# Calculated distance to the site's neighbours, maximum gap near the Fermi level and change in volume per atom of point defects in crystals that contain zinc

Here we look at 8 point defects in crystals that contain zinc. For each one, PBEsol calculations in VASP gave the distance to the site's neighbours, maximum gap near the Fermi level and change in volume per atom shown in the table.

| crystal | crystal structure | defect | mean distance to neighbours (Å) | max. gap near the Fermi level (eV) | change in volume (%) |
|---|---|---|---|---|---|
| MgZnO2 | P-6m2 | Li-doped, cell of 32 atoms | 2.093 | 1.32 | -1.1 |
| MgZn3Te4 | Amm2 | 12.5% Sb, −0.75% biaxial strain in the (001) plane | 2.627 | 0.88 | 0.0 |
| Zn2Sn3O8 | P6_3mc | In-doped, cell of 26 atoms | 2.206 | 1.10 | 4.2 |
| ZnGeN2 | R3m | Bi-doped, cell of 28 atoms | 2.305 | 0.97 | 3.7 |
| ZnI2O6 | P2_1 | 12.5% Si | 1.632 | 2.42 | -3.6 |
| Zn3Te2Se | P3m1 | 16.7% Ga | 2.756 | 0.23 | 3.1 |
| Mg2Zn3O5 | Cm | 11.1% Al | 1.800 | 1.58 | 0.0 |
| MgZnTe2 | P-4m2 | 12.5% Sb | 2.689 | 0.98 | -0.1 |

There is a clear tendency in the table. Crystals whose maximum gap near the Fermi level is larger usually have a distance to the site's neighbours that is smaller. MgZn3Te4 with 12.5% Sb and MgZnTe2 with 12.5% Sb break the rule: MgZnTe2 with 12.5% Sb has a larger maximum gap near the Fermi level (0.98 eV against 0.88 eV) and still a larger distance to the site's neighbours (2.689 Å against 2.627 Å). The largest maximum gap near the Fermi level in the table belongs to ZnI2O6 with 12.5% Si (2.42 eV), the smallest to Zn3Te2Se with 16.7% Ga (0.23 eV).